Table of crystals of space group P4/mmm that contain oxygen with maximum zone-centre phonon frequency without LO shift and effective hole mass

Here are 11 crystals of space group P4/mmm that contain oxygen with their maximum zone-centre phonon frequency without LO shift and effective hole mass. These values come from PBE calculations run in Quantum ESPRESSO 7.5.

| crystal | max. phonon at Γ, no LO shift (cm⁻¹) | hole mass (mₑ) |
|---|---|---|
| LiGaO2 | 651.93 | 1.27 |
| TaAlPb2O6 | 704.79 | 0.51 |
| BaHfAl2O6 | 847.40 | 2.03 |
| Li2TaNbO6 | 888.35 | 1.76 |
| NbAlPb2O6 | 686.04 | 0.49 |
| Ca2ZrTiO6 | 831.48 | 1.51 |
| ZrTiPb2O6 | 707.98 | 0.47 |
| Ba2ZrSnO6 | 714.43 | 1.38 |
| LiMg6GaO8 | 637.93 | 1.41 |
| BaPbO2 | 263.91 | 0.20 |
| BaSrO2 | 278.12 | 0.94 |

If you sort by effective hole mass, BaHfAl2O6 comes out on top with 2.03 mₑ and BaPbO2 at the bottom with 0.20 mₑ. On the whole, maximum zone-centre phonon frequency without LO shift and effective hole mass rise together here. Where the maximum zone-centre phonon frequency without LO shift is higher, the effective hole mass is usually larger as well. Compare ZrTiPb2O6 with LiMg6GaO8. Although ZrTiPb2O6 has the higher maximum zone-centre phonon frequency without LO shift, 707.98 cm⁻¹ against 637.93 cm⁻¹, its effective hole mass of 0.47 mₑ is smaller than that of LiMg6GaO8, 1.41 mₑ. Averaged over the 4 crystals that contain lead, the effective hole mass comes to 0.42 mₑ, compared with 1.47 mₑ for the remaining ones. With a maximum zone-centre phonon frequency without LO shift of 707.98 cm⁻¹ for ZrTiPb2O6 and 714.43 cm⁻¹ for Ba2ZrSnO6, the two are close in that respect, yet the effective hole mass is quite different (0.47 mₑ versus 1.38 mₑ).